Calculations with PBEsol in FLEUR gave the Fermi velocity and net spin moment per atom listed here for 13 crystals that contain nickel. Before these calculations, all structures had been relaxed with PBE.

| crystal | structure | mean Fermi velocity (×10⁵ m/s) | net moment per atom (μB) |
|---|---|---|---|
| CoNiO2 | R-3m | 1.3 | 0.250 |
| AlCo2Ni | P-6m2 | 1.9 | 0.846 |
| AlNiCuRu | F-43m | 1.9 | 0.237 |
| NiAu | WC type | 2.4 | 0.236 |
| CoNi2Pt | C2/m | 2.5 | 0.870 |
| CoNi2Pd | C2/m | 2.5 | 0.869 |
| NiCuRh | I4mm | 2.6 | 0.427 |
| MnNi | R-3m | 2.7 | 0.000 |
| Ni2Pt | CdI2 type | 2.8 | 0.537 |
| CoNiRu2 | P3m1 | 3.0 | 0.490 |
| NiAg | R-3m | 3.1 | 0.158 |
| MnNi2Ge | Heusler | 4.0 | 0.982 |
| BeFeNi2 | P4/mmm | 4.2 | 0.785 |

Of all entries, MnNi2Ge has the largest net spin moment per atom (0.982 μB) and MnNi the smallest (0.000 μB). Here the net spin moment per atom shows no consistent relation to the Fermi velocity.